### Computed elastic constant C33 and c-axis product of resistivity and mean free path of crystals that contain indium

What follows is a table of 10 crystals that contain indium with their elastic constant C33 and c-axis product of resistivity and mean free path. None of the values is measured. All were calculated at the PBEsol level using VASP.

\begin{tabular}{lrr}
\hline
crystal & C33 (GPa) & c-axis product of resistivity and mean free path (×10⁻¹⁶ Ω m²) \\
\hline
Ti2In (P6\_3/mmc) & 231.31 & 5.92 \\
In2Ni3Sn (P6/mmm) & 220.27 & 7.22 \\
In3NiPd (P3m1) & 215.25 & 19.40 \\
InNi2Cu (I4/mmm) & 200.33 & 6.59 \\
InNiAu2 (P4/mmm) & 185.42 & 9.41 \\
Ti2InW (P4/mmm) & 183.04 & 14.14 \\
Ti2In (I4/mmm) & 168.05 & 14.05 \\
In2SbP (R-3m) & 93.69 & 11.91 \\
Ga2InCu (P4/mmm) & 70.07 & 5.69 \\
InCuPb2 (P4/mmm) & 65.40 & 8.95 \\
\hline
\end{tabular}

Of all the crystals listed, In3NiPd has the largest c-axis product of resistivity and mean free path (19.40 ×10⁻¹⁶ Ω m²) and Ga2InCu the smallest (5.69 ×10⁻¹⁶ Ω m²). We see no systematic link between the c-axis product of resistivity and mean free path and the elastic constant C33 among these crystals. Among the crystals, 3 contain copper. Their mean c-axis product of resistivity and mean free path is 7.08 ×10⁻¹⁶ Ω m², whereas that of the others is 11.72 ×10⁻¹⁶ Ω m².